Calculated values for crystals that contain sulfur: formation energy and volume per atom

For 6 crystals that contain sulfur, the formation energy and volume per atom were computed with UPET using PET-OMat-S. The values are collected in the table below. The mean atomic mass is not a calculated result. It follows directly from the chemical formula.

| crystal | formation energy (eV/atom) | mean atomic mass (u) | volume per atom (Å³) |
|---|---|---|---|
| Zn6SeS5 (P31m) | -0.796 | 53 | 20.75 |
| ZrS (zinc blende) | -0.968 | 62 | 23.79 |
| Cd2Pb3Se2S3 (R3m) | -0.512 | 110 | 25.57 |
| Sn4Se3S (Pm-3m) | -0.427 | 93 | 27.09 |
| SnPb2TeS2 (Imm2) | -0.422 | 121 | 29.33 |
| Cd8Te3Se4S (P3m1) | -0.545 | 102 | 31.74 |

Within this set, Cd8Te3Se4S shows the largest volume per atom and Zn6SeS5 the smallest. A larger volume per atom generally goes along with a higher mean atomic mass in this table. Counter to this trend, the volume per atom of Sn4Se3S (27.09 Å³) is larger than that of Cd2Pb3Se2S3 (25.57 Å³), and yet the mean atomic mass of Sn4Se3S (93 u) is lower than that of Cd2Pb3Se2S3 (110 u).